The table lists the minimum optical phonon frequency and refractive index of 18 crystals that contain tantalum, calculated with PBE in VASP.

| crystal | structure | min. optical phonon at Γ (cm⁻¹) | long-wavelength refractive index |
|---|---|---|---|
| NaLiTa2O4 | P-3m1 | 52.57 | 2.75 |
| ScTaPb2O6 | Pmm2 | -76.76 | 2.48 |
| K2TaNbO6 | Fm-3m | -158.18 | 2.45 |
| TiTaAlO6 | P4_2nm | -40.25 | 2.40 |
| Na3TaSe4 | I-43m | 54.01 | 2.37 |
| MgTaNbO6 | P4_2nm | -55.85 | 2.35 |
| LiTaO3 | P4/mbm | -208.26 | 2.32 |
| Ta2O5 | Pmmn | 24.55 | 2.29 |
| NaLiTa2O6 | P4/mmm | -208.81 | 2.29 |
| Ba2ScTaO6 | Pmm2 | -83.85 | 2.23 |
| LaTaGe2O8 | I-4m2 | 74.86 | 2.14 |
| Sr2TaGaO6 | I4/m | -25.98 | 2.13 |
| Mg2TaAlO6 | P4/mmm | -191.42 | 2.12 |
| TaAlO4 | I-4m2 | 168.25 | 2.10 |
| Ca2ScTaO6 | Pmm2 | 54.28 | 2.10 |
| Ta2O5 | I4/mmm | -174.49 | 2.04 |
| Ta2O5 | Pbam | 51.42 | 1.98 |
| Mg2ScTaO6 | Pmm2 | -189.14 | 1.92 |

The highest refractive index in the table belongs to NaLiTa2O4 (2.75), the lowest refractive index to Mg2ScTaO6 (1.92). The table shows no clear relation between refractive index and minimum optical phonon frequency. A mean refractive index of 2.47 holds for the 3 crystals that contain sodium, compared with 2.20 for the remaining ones.

In this table, imaginary phonon frequencies are listed as negative values. Any negative entry therefore means that the structure is unstable in the given form.